**Crystals of three elements: band gaps**

Below are band gaps of 19 crystals of three elements. None of the values is measured. They were computed in GPAW with LDA. These calculations start from structures relaxed with HSE06. The mean atomic mass column needs no calculation. The formula alone fixes it. LDA usually underestimates band gaps relative to measurement.

| crystal | mean atomic mass (u) | band gap (eV) |
|---|---|---|
| LuYN2 (P-3m1) | 73 | 0.00 |
| MgSiN2 (R-3m) | 20 | 0.00 |
| AgSbS (Pnma) | 87 | 0.00 |
| CdSn4Se5 (I4/m) | 98 | 0.00 |
| AlSiP3 (Pnma) | 30 | 0.17 |
| Lu2SnTe (I-42d) | 149 | 0.30 |
| ZnSiSb2 (I-42d) | 84 | 0.37 |
| SnPbTe2 (R3m) | 145 | 0.38 |
| ScAlN2 (P4/mmm) | 25 | 0.59 |
| Zn6Te5S (P31m) | 89 | 0.83 |
| ZnSiAs2 (I-42d) | 61 | 0.95 |
| AlAgTe2 (I-42d) | 98 | 0.97 |
| B4AsP3 (I-42m) | 26 | 1.13 |
| AlAgO2 (P6_3/mmc) | 42 | 1.53 |
| CsIBr2 (R-3m) | 105 | 1.82 |
| MgSnO3 (Cmcm) | 38 | 1.94 |
| NbBiO4 (P2/c) | 61 | 2.17 |
| V2Zn2O7 (C2/m) | 31 | 2.30 |
| Mg5CdS6 (Cm) | 36 | 2.59 |

A mean band gap of 1.98 eV holds for the 4 crystals that contain oxygen. The remaining ones average 0.67 eV. The mean atomic mass and the band gap show no clear relation in this table.